Crystals that contain arsenic, calculated band gap on the k-point mesh, maximum atomic spin moment and formation energy

Band gap on the k-point mesh, maximum atomic spin moment and formation energy were calculated for 17 crystals that contain arsenic with PBE+U in VASP 6.6.1 and are collected below. Gaps under 0.1 eV are given as zero. Mean atomic mass is not a calculated result. It follows from the formula.

```json
[
  {"crystal": "InCo2AsO6 (R3)", "gap on the k-point mesh (eV)": 0.70, "mean atomic mass (u)": 40.4, "max. spin moment of an atom (μB)": 2.7, "formation energy (eV/atom)": -1.60},
  {"crystal": "Sr11Gd3In3As12 (R3)", "gap on the k-point mesh (eV)": 0.63, "mean atomic mass (u)": 92.4, "max. spin moment of an atom (μB)": 6.9, "formation energy (eV/atom)": -1.03},
  {"crystal": "Cs2Co2As2O7 (Cm)", "gap on the k-point mesh (eV)": 1.26, "mean atomic mass (u)": 49.7, "max. spin moment of an atom (μB)": 2.9, "formation energy (eV/atom)": -1.66},
  {"crystal": "EuPt3As (P4/nmm)", "gap on the k-point mesh (eV)": 0.00, "mean atomic mass (u)": 162.4, "max. spin moment of an atom (μB)": 6.7, "formation energy (eV/atom)": -0.71},
  {"crystal": "Li2Fe3AsO8 (R-3m)", "gap on the k-point mesh (eV)": 1.21, "mean atomic mass (u)": 27.5, "max. spin moment of an atom (μB)": 4.3, "formation energy (eV/atom)": -1.88},
  {"crystal": "Li6Eu6As17 (I-43m)", "gap on the k-point mesh (eV)": 0.00, "mean atomic mass (u)": 76.8, "max. spin moment of an atom (μB)": 6.7, "formation energy (eV/atom)": -0.50},
  {"crystal": "K3FeAs2O8 (C2/c)", "gap on the k-point mesh (eV)": 2.37, "mean atomic mass (u)": 32.2, "max. spin moment of an atom (μB)": 4.3, "formation energy (eV/atom)": -1.94},
  {"crystal": "Eu3Pd20As6 (Fm-3m)", "gap on the k-point mesh (eV)": 0.00, "mean atomic mass (u)": 104.6, "max. spin moment of an atom (μB)": 6.7, "formation energy (eV/atom)": -0.52},
  {"crystal": "CoSnAs6O18 (P1)", "gap on the k-point mesh (eV)": 1.41, "mean atomic mass (u)": 35.2, "max. spin moment of an atom (μB)": 2.8, "formation energy (eV/atom)": -1.61},
  {"crystal": "MnNiAs2O6 (C2/c)", "gap on the k-point mesh (eV)": 0.59, "mean atomic mass (u)": 35.9, "max. spin moment of an atom (μB)": 3.3, "formation energy (eV/atom)": -1.55},
  {"crystal": "Eu2Mn3Cu9As7 (Pm)", "gap on the k-point mesh (eV)": 0.00, "mean atomic mass (u)": 74.5, "max. spin moment of an atom (μB)": 6.7, "formation energy (eV/atom)": -0.29},
  {"crystal": "EuAsP9 (Cmc2_1)", "gap on the k-point mesh (eV)": 1.06, "mean atomic mass (u)": 46.0, "max. spin moment of an atom (μB)": 6.7, "formation energy (eV/atom)": -0.23},
  {"crystal": "EuIr2As2 (P3_221)", "gap on the k-point mesh (eV)": 0.32, "mean atomic mass (u)": 137.2, "max. spin moment of an atom (μB)": 6.7, "formation energy (eV/atom)": -0.61},
  {"crystal": "Li3FeAs2O8 (C2/c)", "gap on the k-point mesh (eV)": 2.52, "mean atomic mass (u)": 25.3, "max. spin moment of an atom (μB)": 4.3, "formation energy (eV/atom)": -2.01},
  {"crystal": "Eu2Os12As7 (P-6)", "gap on the k-point mesh (eV)": 0.00, "mean atomic mass (u)": 148.1, "max. spin moment of an atom (μB)": 6.7, "formation energy (eV/atom)": 0.13},
  {"crystal": "Sr3Eu2Sn2As6 (Pbam)", "gap on the k-point mesh (eV)": 0.00, "mean atomic mass (u)": 96.4, "max. spin moment of an atom (μB)": 6.7, "formation energy (eV/atom)": -0.90},
  {"crystal": "Gd3Pd2Pt5As4 (C2/m)", "gap on the k-point mesh (eV)": 0.00, "mean atomic mass (u)": 140.0, "max. spin moment of an atom (μB)": 6.9, "formation energy (eV/atom)": -0.88}
]
```

In most rows a larger band gap on the k-point mesh goes with a lower mean atomic mass. EuIr2As2 and Li6Eu6As17 go against the trend. Band gap on the k-point mesh: 0.32 eV and 0.00 eV. Mean atomic mass: 137.2 u and 76.8 u, so the mean atomic mass of EuIr2As2 is higher. Cs2Co2As2O7 against MnNiAs2O6 is a further case. The band gap on the k-point mesh of Cs2Co2As2O7 is larger (1.26 eV against 0.59 eV), while its mean atomic mass, at 49.7 u, is higher than the 35.9 u found for MnNiAs2O6. Crystals that contain iron: 3, mean band gap on the k-point mesh 2.03 eV. All others: mean 0.43 eV.